# Comparing minimum optical phonon frequency and static permittivity across crystals of space group R-3m

The table below lists the minimum optical phonon frequency and static permittivity of 8 crystals of space group R-3m, and every value in it was calculated with PBEsol in Quantum ESPRESSO.

| crystal | min. optical phonon at Γ (cm⁻¹) | static relative permittivity |
|---|---|---|
| SrHgO2 | 95 | 7.3 |
| Sr2BN2Cl | 53 | 8.0 |
| NaCu3O2 | 65 | 8.6 |
| AlCuO2 | 153 | 9.6 |
| CuScO2 | 134 | 13.7 |
| MgSiN2 | 281 | 15.6 |
| Al4C3 | 168 | 17.3 |
| MgGeN2 | 213 | 22.0 |

Reading down the column, we find that the minimum optical phonon frequency is highest for MgSiN2, at 281 cm⁻¹, and lowest for Sr2BN2Cl, at 53 cm⁻¹. There is a clear trend between the static permittivity and the minimum optical phonon frequency. On the whole, the crystals with a higher static permittivity also show a higher minimum optical phonon frequency. We should not expect the rule to hold for every pair. For Sr2BN2Cl and SrHgO2, the static permittivity values are 8.0 and 7.3, so Sr2BN2Cl has the higher one, but the minimum optical phonon frequency values are 53 cm⁻¹ and 95 cm⁻¹, and the minimum optical phonon frequency of Sr2BN2Cl is lower. It can also help to split the table into groups. The 4 crystals that contain oxygen have a mean minimum optical phonon frequency of 112 cm⁻¹, while the rest have a mean of 179 cm⁻¹.